### Results for films with (010) faces: surface energy and work function

For 9 films with (010) faces, the surface energy and work function were calculated with PBEsol using VASP, and the results are given below.

```
crystal       crystal structure    film  surface energy (J/m²)  work function (eV)
TiW3(010)                  Cmmm   9.0 Å                   3.17               4.840
Ta2NbC3(010)               Immm   4.4 Å                   1.92               3.417
VPt2(010)                  Immm   7.6 Å                   3.03               4.857
VWSi4(010)                 Cmmm  11.7 Å                   2.60               4.376
ZrTiN2(010)                Pmmn   6.6 Å                   1.46               2.581
NiPtSi2(010)             Pmc2_1   5.8 Å                   2.29               4.819
TaNb2C3(010)               Immm   8.9 Å                   1.73               3.634
BaSr(010)                  Cmmm  10.1 Å                   0.39               2.576
TiTaSi2(010)              P-6m2   4.4 Å                   2.09               3.584
```

- Crystals with a larger work function mostly have a higher surface energy as well, though not without exception.
- Compare VPt2(010) and TiW3(010): the work function is 4.857 eV for VPt2(010) and 4.840 eV for TiW3(010), yet the surface energy of VPt2(010), 3.03 J/m², is lower than that of TiW3(010), 3.17 J/m².
- The surface energy ranges from 0.39 J/m² for BaSr(010) to 3.17 J/m² for TiW3(010).